## Table of mean nearest-neighbour distance and minimum direct gap for crystals of four elements

The workflow computed mean nearest-neighbour distance and minimum direct gap for 12 crystals of four elements. It used AM05+U as the method and VASP 6.6.1 as the program. The results are collected in the following table.

| crystal | structure | mean nearest-neighbour distance (Å) | minimum direct gap (eV) |
|---|---|---|---|
| Ba2TiSnO6 | P4/mmm | 2.18 | 2.278 |
| BaTi2PbO6 | Pmm2 | 2.09 | 2.300 |
| Zn3HgSe2S2 | P3m1 | 2.37 | 0.939 |
| ZrTiPb2O6 | Pmm2 | 2.06 | 2.595 |
| GaInCu2O4 | P-3m1 | 1.89 | 1.492 |
| ZrTiPb2O6 | P4/mmm | 2.15 | 2.030 |
| Zn2Pb2SeS3 | P3m1 | 2.50 | 1.201 |
| GaCuSeS | Cc | 2.31 | 1.167 |
| Sr2ZrTiO6 | P4/mmm | 2.15 | 2.417 |
| Zn2Hg2SeS3 | P3m1 | 2.41 | 0.399 |
| Ca2TiSnO6 | P4/mmm | 2.11 | 3.062 |
| Sr2TiSnO6 | P4/mmm | 2.14 | 2.901 |

In this table, a larger minimum direct gap tends to go with a smaller mean nearest-neighbour distance. The tendency has exceptions. Compare Sr2ZrTiO6 with GaInCu2O4. The minimum direct gap is 2.417 eV for Sr2ZrTiO6 and 1.492 eV for GaInCu2O4, so it is larger for Sr2ZrTiO6. The mean nearest-neighbour distance is 2.15 Å for Sr2ZrTiO6 and 1.89 Å for GaInCu2O4, which is larger for Sr2ZrTiO6. Going down the group in the series Ca2TiSnO6 3.062 eV, Sr2TiSnO6 2.901 eV, Ba2TiSnO6 2.278 eV, the minimum direct gap decreases at every step.